So we have 14 crystals that contain gold. For each, the table shows the maximum zone-centre phonon frequency without LO shift and minimum optical phonon frequency, calculated with PET-OMat-S. The code was UPET 0.3.1.

```
crystal                max. phonon at Γ, no LO shift (cm⁻¹)  min. optical phonon at Γ (cm⁻¹)
InAuSeS (R3m)                                           202                           -53.18
MnAu2 (I4/mmm)                                          170                           101.20
Fe2CoAu (Pmmm)                                          251                           117.12
CuAu2Sn (Heusler)                                       113                            70.98
Au3Pd3Sn2 (R-3m)                                        170                            26.87
CoAuSi2 (Pmc2_1)                                        372                            46.78
Fe2Ni3Au3 (Pmmm)                                        215                            64.00
In8AuSb (C222)                                          122                            15.10
CuAuSn4Pb4 (C2)                                         143                            30.25
ZnAuAs (half-Heusler)                                    89                            22.99
MgAuP (P-62m)                                           299                           -70.67
AuSi4 (Ccce)                                            370                           -29.14
Au7Mo (Im-3m)                                           155                           -29.18
In2Au3Pd2Si3 (P2/m)                                     354                           -40.79
```

- The minimum optical phonon frequency doesn't tell you much about the maximum zone-centre phonon frequency without LO shift here. They aren't related in any clear way.
- Now group them. Crystals that contain indium: 3 of them, mean minimum optical phonon frequency -26.29 cm⁻¹. All the others: mean minimum optical phonon frequency 31.93 cm⁻¹.
- Which crystal has the highest minimum optical phonon frequency? That's Fe2CoAu, at 117.12 cm⁻¹. The lowest belongs to MgAuP, at -70.67 cm⁻¹.
- AuSi4 and Au7Mo have nearly equal minimum optical phonon frequencies, -29.14 cm⁻¹ and -29.18 cm⁻¹. Their maximum zone-centre phonon frequencies without LO shift differ clearly, 370 cm⁻¹ and 155 cm⁻¹.

A quick word on the phonon table. We write imaginary frequencies as negative numbers. If you see one, the structure is not stable as it stands.